**A table of effective electron mass and effective hole mass for crystals that contain sulfur**

The effective electron mass and effective hole mass of 9 crystals that contain sulfur were calculated with LDA in FLEUR, and the results are collected in the following table. The crystal structures used here had been relaxed beforehand with another method, rev-vdW-DF2. Note that the column for the mean atomic mass comes from the formula alone and not from the calculations.

| crystal | structure | electron mass (mₑ) | mean atomic mass (u) | hole mass (mₑ) |
|---|---|---|---|---|
| WMoSe3S | P3m1 | 0.524 | 91 | 0.93 |
| Sn4TeSeS2 | Pm | 0.226 | 93 | 0.81 |
| MoS2 | P6_3/mmc | 0.593 | 53 | 0.75 |
| Ge3SnTeSeS2 | Pm | 0.349 | 76 | 0.59 |
| HfPtS4 | P2/m | 0.426 | 84 | 0.57 |
| Ge4Se3S | Pm | 0.236 | 70 | 0.57 |
| GeS | Pnma | 0.255 | 52 | 0.44 |
| GeBi3SbS7 | P3m1 | 0.214 | 87 | 0.41 |
| Pb2SeS | Amm2 | 0.145 | 131 | 0.21 |

- The effective electron mass is largest for MoS2, at 0.593 mₑ, and smallest for Pb2SeS, at 0.145 mₑ.
- If we order the crystals by effective electron mass, the effective hole mass mostly increases along the list, so a larger effective electron mass tends to come with a larger effective hole mass.
- HfPtS4 and Sn4TeSeS2 go against this tendency. HfPtS4 has the larger effective electron mass (0.426 mₑ against 0.226 mₑ), yet its effective hole mass is smaller: 0.57 mₑ against 0.81 mₑ.

These results say nothing about whether each crystal can be made in practice, and a few of them exist so far only on paper.